Calculations with PBEsol in CP2K gave transverse speed of sound, Fermi velocity and elastic constant C44 for 11 crystals of two elements. The table collects the results.

| crystal | structure | transverse speed of sound (km/s) | mean Fermi velocity (×10⁵ m/s) | C44 (GPa) |
|---|---|---|---|---|
| SiPb3 | P-4m2 | 1.064 | 6.28 | 8.01 |
| YAg2 | P6/mmm | 1.693 | 5.06 | 23.53 |
| RhSn2 | fluorite | 1.819 | 7.38 | 24.52 |
| IrSn2 | fluorite | 1.836 | 7.03 | 31.86 |
| Al2Ni | antifluorite | 3.665 | 8.89 | 53.33 |
| Al2Cu | antifluorite | 3.806 | 11.43 | 65.22 |
| TiRe | CsCl type | 2.534 | 6.16 | 76.54 |
| TiAl3 | Cu3Au type | 4.610 | 5.29 | 81.41 |
| HfAl | P4/mmm | 2.658 | 5.21 | 103.00 |
| HfN | NiAs type | 3.582 | 5.02 | 142.41 |
| NiIr | P4/mmm | 2.974 | 4.00 | 212.03 |

In most pairs of crystals, the one with the higher transverse speed of sound also has the higher elastic constant C44. Compare Al2Ni with HfAl. The transverse speed of sound of Al2Ni is higher: 3.665 km/s against 2.658 km/s. The elastic constant C44 of Al2Ni is lower: 53.33 GPa against 103.00 GPa. Averaged over the 4 crystals that contain aluminium, the transverse speed of sound is 3.685 km/s. Averaged over the others, it is 2.215 km/s. The transverse speed of sound ranges from 1.064 km/s for SiPb3 to 4.610 km/s for TiAl3.